Using UPET 0.3.1 at the PET-MAD-S 1.6 level, we calculated the formation energy and elastic constant C11 of 10 crystals that contain gallium. The table summarizes the results.

| crystal | structure | formation energy (eV/atom) | C11 (GPa) |
|---|---|---|---|
| GaInTeSe | P3m1 | -0.2872 | 35.01 |
| Ga2InSb2N | I-4m2 | 0.1370 | 58.98 |
| GaIn6Sb2As5 | R3m | -0.3099 | 86.31 |
| Ga5Sb4P | I-4 | -0.2685 | 91.75 |
| Ga6BSb7 | R3m | -0.0883 | 100.05 |
| Al3Ga4InAs8 | P3m1 | -0.4802 | 119.89 |
| Y4GaN5 | R3m | -1.3935 | 173.99 |
| Zr10AlGaPb6 | P-31m | -0.4958 | 178.57 |
| Sc2AlGaP4 | P4/mmm | -0.8512 | 186.88 |
| Hf2GaC | R-3m | -0.8542 | 297.22 |

With 297.22 GPa, Hf2GaC shows the highest elastic constant C11. GaInTeSe shows the lowest, with 35.01 GPa. A higher elastic constant C11 mostly goes with a lower formation energy. Compared with GaInTeSe, Ga6BSb7 has a higher elastic constant C11, 100.05 GPa against 35.01 GPa, and nevertheless a higher formation energy, -0.0883 eV/atom against -0.2872 eV/atom. The 4 crystals that contain indium have a mean elastic constant C11 of 75.05 GPa, the others one of 171.41 GPa.